**Calculated volume per atom and Fermi velocity of crystals that contain zinc**

For 6 crystals that contain zinc, volume per atom and Fermi velocity were computed at the PBEsol level using the unnamed plane-wave code and are summarized in the table. Mean atomic mass is determined by the formula and was not computed.

| crystal | structure | volume per atom (Å³) | mean atomic mass (u) | mean Fermi velocity (×10⁵ m/s) |
|---|---|---|---|---|
| Mg2Zn | antifluorite | 21.8 | 38 | 9.2 |
| ZnNiSn2 | P-3m1 | 18.7 | 90 | 9.0 |
| Y2ZnPt | P4/mmm | 21.2 | 110 | 4.6 |
| ZnCdSe2 | R-3m | 20.2 | 84 | 4.2 |
| ZnFeO2 | P4/mmm | 9.7 | 38 | 2.2 |
| ScZn | Fd-3m | 17.9 | 55 | 2.0 |

Mg2Zn has the largest volume per atom in the table (21.8 Å³), and ZnFeO2 has the smallest volume per atom (9.7 Å³). A higher Fermi velocity is mostly accompanied by a larger volume per atom. Compared with Y2ZnPt, ZnNiSn2 has a higher Fermi velocity (9.0 ×10⁵ m/s against 4.6 ×10⁵ m/s), while its volume per atom is smaller (18.7 Å³ against 21.2 Å³).